# Calculated elastic constant C12 and volume per atom for crystals of space group P-62m

The elastic constant C12 and volume per atom of 15 crystals of space group P-62m are given in the table. All of them were obtained from calculations with PBEsol in the unnamed plane-wave code.

```
crystal	C12 (GPa)	volume per atom (Å³)
W6Si2Ge	322.7	14.7
Pt5Mo	219.4	15.0
Fe6Ge2C	203.5	10.7
Rh5Mo	199.9	13.7
AlFe6Ge2	141.2	11.8
HfAgSn	91.0	20.1
ScPdSi	78.9	16.0
YAgSi	57.5	19.3
Sc3Al3Ga2Ir	54.3	17.3
YAgGe	53.5	19.9
YAgSn	49.4	22.7
Ca3Ag3AsP2	40.7	19.6
BaCl2	32.3	28.1
BaBr2	27.8	32.5
BaI2	22.4	40.0
```

As a rough guide, the crystals whose volume per atom is larger are mostly the ones whose elastic constant C12 is lower. Compare Pt5Mo with AlFe6Ge2: the volume per atom is 15.0 Å³ for Pt5Mo and 11.8 Å³ for AlFe6Ge2, so Pt5Mo has the larger volume per atom. Even so, its elastic constant C12 of 219.4 GPa is higher than the 141.2 GPa of AlFe6Ge2.